**Crystals that contain nickel: density and Fermi velocity**

Below are density and Fermi velocity for 11 crystals that contain nickel. They come from calculations with r2SCAN, carried out in VASP.

```
crystal      structure  density (g/cm³)  mean Fermi velocity (×10⁵ m/s)
YNiC2             Amm2             5.88                           3.925
Ni2P      antifluorite             7.00                           4.782
NbAlNi2        Heusler             7.50                           3.418
Ni2SiGe        Heusler             7.67                           6.625
CoNi2         fluorite             7.71                           1.585
ZrNi2Sn        Heusler             8.84                           3.868
Co2Ni        CdI2 type             9.20                           3.556
Cd3Ni       Cu3Au type             9.33                           8.742
NiAg              R-3m             9.92                           3.994
AlNiAgPt          Pmmm            11.54                           4.250
FeNi2Pt          P-3m1            12.32                           3.048
```

Knowing the density of a crystal here says little about its Fermi velocity. With densities of 9.20 g/cm³ and 9.33 g/cm³, Co2Ni and Cd3Ni are close in density, yet the Fermi velocity is 3.556 ×10⁵ m/s for Co2Ni and 8.742 ×10⁵ m/s for Cd3Ni. FeNi2Pt has the highest density here, at 12.32 g/cm³, and YNiC2 the lowest, at 5.88 g/cm³.